The table below lists the surface energy, electron affinity and band gap of 8 films that contain beryllium, all calculated with PBEsol in VASP.

| crystal | crystal structure | film | surface energy (J/m²) | electron affinity (eV) | band gap (eV) |
|---|---|---|---|---|---|
| BeO(11-20) | wurtzite | 10.8 Å | 1.585 | 1.3 | 6.11 |
| LiBeBO3(010) | P-1 | 11.9 Å | 1.339 | 1.5 | 4.61 |
| ZnBeO2(110) | I-42d | 9.0 Å | 1.256 | 3.7 | 2.72 |
| BeGeAs2(11-20) | P3m1 | 9.5 Å | 0.744 | 4.7 | 0.45 |
| LiBeAs(100) | P4/nmm | 14.9 Å | 0.691 | 3.0 | 1.17 |
| ZnBeS2(11-20) | R3m | 3.6 Å | 0.421 | 2.8 | 3.75 |
| Be4CdSe2S3(11-20) | R3m | 7.2 Å | 0.411 | 3.4 | 2.70 |
| Be3HgSe2S2(11-20) | R3m | 9.1 Å | 0.169 | 3.9 | 1.37 |

- There is a tendency for a larger band gap to go with a smaller electron affinity. It is a tendency, not a strict rule.
- Compare ZnBeO2(110) with LiBeAs(100): the band gap is 2.72 eV for ZnBeO2(110) and 1.17 eV for LiBeAs(100), so ZnBeO2(110) has the larger band gap. Even so, its electron affinity of 3.7 eV is larger than the 3.0 eV of LiBeAs(100).
- If you separate out the 3 crystals that contain oxygen, their mean electron affinity is 2.2 eV, compared with 3.6 eV for the rest.